The mean nearest-neighbour distance and elastic constant C13 of crystals that contain indium compared

For this exercise we take 9 crystals that contain indium and tabulate their mean nearest-neighbour distance and elastic constant C13, values that were calculated with PET-MAD-S 1.6+D3(BJ) using UPET.

| crystal | mean nearest-neighbour distance (Å) | C13 (GPa) |
|---|---|---|
| GaIn5P6 (P-4m2) | 2.50 | 54.9 |
| GaIn3Se4 (P3m1) | 2.60 | 11.3 |
| In3CuP2Te2 (P-4m2) | 2.56 | 48.2 |
| GaIn4N5 (R3m) | 2.09 | 88.5 |
| AlGaInSb3 (P3m1) | 2.68 | 26.9 |
| InSbSe3 (R3m) | 2.76 | 20.9 |
| In2SeS (P6_3mc) | 2.58 | 12.9 |
| Sc2Al2InN5 (R-3m) | 2.14 | 94.2 |
| Ga7InSb8 (P3m1) | 2.65 | 22.6 |

The elastic constant C13 ranges from 11.3 GPa for GaIn3Se4 up to 94.2 GPa for Sc2Al2InN5. Broadly speaking, the crystals with a higher elastic constant C13 are those with a smaller mean nearest-neighbour distance, though the link is a tendency rather than a rule. One exception is AlGaInSb3 compared with In2SeS. Its elastic constant C13 of 26.9 GPa exceeds the 12.9 GPa of In2SeS, while its mean nearest-neighbour distance of 2.68 Å is larger than the 2.58 Å of In2SeS.